**Worked example with crystals that contain aluminium and their band gaps**

We calculated the band gaps for 8 crystals that contain aluminium and collected the results in the table below. The method was PBEsol, and the program was FLEUR MaX-R8.1. All structures had been relaxed with PBE before we ran the calculations described here. The mean atomic mass in the table was not a result of the calculations. It followed directly from the chemical formula.

| crystal | structure | band gap (eV) | mean atomic mass (u) |
|---|---|---|---|
| AlNiCuPt | F-43m | 0.000 | 86.08 |
| Sc2AlN3 | C2/c | 0.489 | 26.49 |
| Al3As2P | P3m1 | 1.306 | 43.63 |
| GaAl3N4 | P-43m | 3.256 | 25.84 |
| ScAl3 | Cu3Au type | 0.000 | 31.48 |
| GaAlN2 | P-4m2 | 2.603 | 31.18 |
| TiAl6Mo | C2/m | 0.000 | 38.21 |
| LaAlAu3Si | P2/m | 0.000 | 130.81 |

The mean atomic mass alone did not fix the band gap. For example, ScAl3 (31.48 u) and GaAlN2 (31.18 u) were very close in mean atomic mass, but their band gap values, 0.000 eV and 2.603 eV, were clearly apart. As a rule, a higher mean atomic mass went along with a smaller band gap in this table. The rule was a tendency, and it had exceptions. Not all crystals followed this. Compared with ScAl3, Al3As2P had a higher mean atomic mass, 43.63 u against 31.48 u, and still a larger band gap, 1.306 eV against 0.000 eV. Averaged over the 3 crystals that contain nitrogen, the band gap was 2.116 eV. Averaged over the others, it was 0.261 eV.